Calculated change in volume per atom and distance to the site's neighbours for point defects in crystals that contain silicon

The table below lists the change in volume per atom and distance to the site's neighbours of 16 point defects in crystals that contain silicon, all calculated with SevenNet-l3i5 in SevenNet 0.13.0.

```
crystal    crystal structure                      defect  change in volume (%)  mean distance to neighbours (Å)
TiSi                    Pnma                      25% Sb                 9.566                             2.75
WSiC2                    R3m                     12.5% P                 5.694                             2.20
BeSiN2                 I-42d   S-doped, cell of 32 atoms                 4.418                             2.05
CoNi3Si8                Pmmm  Sb-doped, cell of 24 atoms                 3.904                             2.48
GdRu2Si2              I4/mmm                      25% Au                 2.216                             2.52
Si3Ge2C                I-4m2   N-doped, cell of 30 atoms                 1.380                             2.12
Ni2MoSi3                 R3m  As-doped, cell of 24 atoms                 1.132                             2.29
SrSi2                 P4_332  Al-doped, cell of 24 atoms                 1.063                             2.49
Si2GeSnO8                 Pm                     6.25% N                 0.802                             1.79
TiSiC2                  P3m1  Nb-doped, cell of 48 atoms                 0.420                             2.05
HfNi2Si2              I4/mmm                      10% Cu                 0.412                             2.32
SiC                 wurtzite  Fe-doped, cell of 36 atoms                 0.324                             1.95
TiTaSi4                 F222  Ni-doped, cell of 36 atoms                -0.198                             2.80
SiGe2Sn                 P3m1                     5.56% P                -0.679                             2.52
TiNbSi4                 F222  Mn-doped, cell of 36 atoms                -0.826                             2.83
Si3Ge3Sn2                 Cm                    12.5% Ga                -1.258                             2.49
```

Mn-doped TiNbSi4 has the largest distance to the site's neighbours in the table, at 2.83 Å, while Si2GeSnO8 with 6.25% N has the smallest distance to the site's neighbours, at 1.79 Å. There is no clear trend linking the distance to the site's neighbours to the change in volume per atom in this set. Sb-doped CoNi3Si8 and SiGe2Sn with 5.56% P have almost the same distance to the site's neighbours (2.48 Å and 2.52 Å), but their change in volume per atom differs clearly: 3.904 % against -0.679 %. The mean distance to the site's neighbours is 2.08 Å for the 4 crystals that contain carbon and 2.44 Å for all the others.